# Results for films that contain silver: surface energy and minimum direct gap

For 10 films that contain silver, the surface energy and minimum direct gap were calculated with CP2K at the PBE level. The results are given in the table.

| crystal | crystal structure | film | surface energy (J/m²) | minimum direct gap (eV) |
|---|---|---|---|---|
| CuAgCl2(11-20) | P3m1 | 5.9 Å | -0.02 | 1.481 |
| Ag4GeCS6(010) | Cm | 11.8 Å | 0.05 | 0.858 |
| AgCl(001) | rock salt | 14.0 Å | 0.13 | 2.215 |
| AgInTe2(110) | I-42d | 6.8 Å | 0.23 | 1.280 |
| AlAgTeSe(010) | Cc | 8.8 Å | 0.27 | 1.711 |
| AlAgSeS(010) | Cc | 4.1 Å | 0.29 | 2.974 |
| Ag2BrCl(11-20) | R-3m | 6.1 Å | 0.30 | 0.795 |
| Ag3BrCl2(100) | Immm | 6.0 Å | 0.31 | 0.721 |
| Ag4WO4(110) | I4/mmm | 9.9 Å | 0.32 | 0.904 |
| AgGaS2(110) | I-42d | 8.2 Å | 0.35 | 1.719 |

No clear relation between the minimum direct gap and the surface energy is apparent in this table. Of all entries, AlAgSeS(010) has the largest minimum direct gap and Ag3BrCl2(100) the smallest, with 2.974 eV and 0.721 eV respectively.